## Table of density and formation energy for crystals of space group P-3m1 that contain oxygen

Using the unnamed code with rVV10, we calculated the density and formation energy of 6 crystals of space group P-3m1 that contain oxygen. Here are the numbers. The mean atomic mass needs no calculation of this kind, since the formula fixes it.

```json
[
  {"crystal": "Ge2Sb2O5", "mean atomic mass (u)": 52.1, "density (g/cm³)": 5.68, "formation energy (eV/atom)": -0.933},
  {"crystal": "Sn2Sb2O5", "mean atomic mass (u)": 62.3, "density (g/cm³)": 6.25, "formation energy (eV/atom)": -1.025},
  {"crystal": "Pb2Sb2O5", "mean atomic mass (u)": 82.0, "density (g/cm³)": 7.95, "formation energy (eV/atom)": -1.050},
  {"crystal": "GeSnO4", "mean atomic mass (u)": 42.6, "density (g/cm³)": 5.61, "formation energy (eV/atom)": -1.483},
  {"crystal": "MgMn2O8", "mean atomic mass (u)": 23.8, "density (g/cm³)": 2.88, "formation energy (eV/atom)": -1.655},
  {"crystal": "Y2Ge2O5", "mean atomic mass (u)": 44.8, "density (g/cm³)": 4.93, "formation energy (eV/atom)": -2.331}
]
```

As a rule of thumb for this table, the higher the density, the higher the formation energy, although the trend is not strict. One exception is Pb2Sb2O5 compared with Ge2Sb2O5: Pb2Sb2O5 has the higher density of the two (7.95 g/cm³ against 5.68 g/cm³), yet its formation energy is lower (-1.050 eV/atom against -0.933 eV/atom).